We calculated the Young's modulus and volume per atom of 7 crystals that contain arsenic with PBE, using SIESTA, and collected the results in the table below.

```json
[
  {"crystal": "SrCaAsBr", "structure": "P4/mmm", "Young's modulus (GPa)": 57, "volume per atom (Å³)": 30.1},
  {"crystal": "PdAs2", "structure": "Pa-3", "Young's modulus (GPa)": 104, "volume per atom (Å³)": 19.2},
  {"crystal": "AlGa2AsP2", "structure": "P3m1", "Young's modulus (GPa)": 113, "volume per atom (Å³)": 22.2},
  {"crystal": "YAs", "structure": "rock salt", "Young's modulus (GPa)": 130, "volume per atom (Å³)": 24.7},
  {"crystal": "Al2SbAs", "structure": "R3m", "Young's modulus (GPa)": 84, "volume per atom (Å³)": 27.2},
  {"crystal": "GaAlAs2", "structure": "Pmn2_1", "Young's modulus (GPa)": 97, "volume per atom (Å³)": 24.1},
  {"crystal": "BaCd2As2", "structure": "P-3m1", "Young's modulus (GPa)": 73, "volume per atom (Å³)": 28.0}
]
```

For the volume per atom, the range runs from 19.2 Å³ for PdAs2 up to 30.1 Å³ for SrCaAsBr. The Young's modulus and the volume per atom mostly move in opposite directions here. A crystal with a higher Young's modulus usually has a smaller volume per atom. The trend does not hold for YAs and PdAs2. The Young's modulus is 130 GPa for YAs and 104 GPa for PdAs2, while the volume per atom is 24.7 Å³ for YAs, which is larger than the 19.2 Å³ of PdAs2.